**Results for crystals of two elements: reflectance at 589 nm and band gap**

Listed are 7 crystals of two elements with their reflectance at 589 nm and band gap, as calculated in VASP with TASK. The crystal structures had been relaxed with r2SCAN beforehand. Mean atomic masses were taken from the formulas and were not a result of the calculations.

```
crystal	structure	mean atomic mass (u)	reflectance at 589 nm (%)	band gap (eV)
W2Si	P-31m	132	48	0.0
WO2	Pbca	72	29	0.0
VAg8	I4/mmm	102	76	0.0
VPt8	I4/mmm	179	76	0.0
In2S3	Cc	65	16	3.0
TiO2	Pbca	27	19	3.2
Ga2S3	Cc	47	16	3.2
```

Where the band gap was larger, the reflectance at 589 nm was mostly lower. TiO2 and In2S3 did not fit the tendency. TiO2 had the larger band gap, 3.2 eV against 3.0 eV, and still the higher reflectance at 589 nm, 19 % against 16 %.